### Defect formation energy, maximum shift of a host atom and outward shift of the neighbours of titanium vacancies

The table lists the defect formation energy, maximum shift of a host atom and outward shift of the neighbours of 7 titanium vacancies. The values were calculated with PBEsol in the unnamed code.

```
crystal	crystal structure	defect	defect formation energy (eV)	max. shift of a host atom (Å)	mean outward shift of neighbours (Å)
TiNbAl2Ru4	R-3m	Ti vacancy, cell of 31 atoms	5.22	0.031	-0.030
HfTi7Si8	Pm	Ti vacancy (site 1 of 7), cell of 31 atoms	3.59	0.131	-0.073
Ti3MoSi4	Pmmm	Ti vacancy (site 1 of 3), −1.5% biaxial strain in the (010) plane, cell of 31 atoms	1.65	0.151	-0.051
Ti3Ga	P6_3/mmc	Ti vacancy, cell of 23 atoms	2.08	0.172	-0.038
TiTeS	–	Ti vacancy, sheet, cell of 35 atoms	4.01	0.178	0.069
Ba3Ti2TaO9	Cmmm	Ti vacancy, cell of 29 atoms	9.88	0.220	0.177
TiAl3O6	R3	Ti vacancy, cell of 39 atoms	1.02	0.299	0.099
```

The Ti vacancy in TiAl3O6 has the largest maximum shift of a host atom in the table (0.299 Å). The smallest belongs to the Ti vacancy in TiNbAl2Ru4 (0.031 Å). The table shows a tendency. The larger the outward shift of the neighbours, the larger the maximum shift of a host atom, in most cases. The tendency does not hold for the Ti vacancy in TiNbAl2Ru4 and the Ti vacancy in Ti3MoSi4. The outward shift of the neighbours of the Ti vacancy in TiNbAl2Ru4 is larger: −0.030 Å against −0.051 Å. But its maximum shift of a host atom is smaller: 0.031 Å against 0.151 Å. The energies refer to neutral defects, with atoms exchanged with the pure elements.